Calculations with PET-OMat-S in UPET give the volume per atom, formation energy and density of the 8 crystals of space group P2_1/m listed in the table below. The mean atomic mass needs no calculation of this kind, since the formula determines it.

```
crystal   mean atomic mass (u)  volume per atom (Å³)  formation energy (eV/atom)  density (g/cm³)
Ga2InN3                     49                 13.00                        0.02             6.31
Ta2Se3                     120                 20.50                       -0.73             9.70
RbGeI3                     108                 46.13                       -0.92             3.88
NiPt3Si4                    95                 14.54                       -0.61            10.80
AlAu                       112                 17.53                       -0.42            10.61
NbMo3                       95                 16.75                        0.27             9.44
HfTiSiGe                    82                 16.74                       -0.70             8.11
InPt2Sb                    157                 19.73                       -0.37            13.19
```

Of all the crystals in the table, RbGeI3 has the largest volume per atom, 46.13 Å³, and Ga2InN3 the smallest, 13.00 Å³. A higher mean atomic mass mostly goes together with a larger volume per atom in this table, although some crystals depart from this. Compare InPt2Sb with RbGeI3. The mean atomic mass is 157 u for InPt2Sb and 108 u for RbGeI3, so that of InPt2Sb is higher. Even so, the volume per atom of InPt2Sb, 19.73 Å³, is smaller than that of RbGeI3, 46.13 Å³.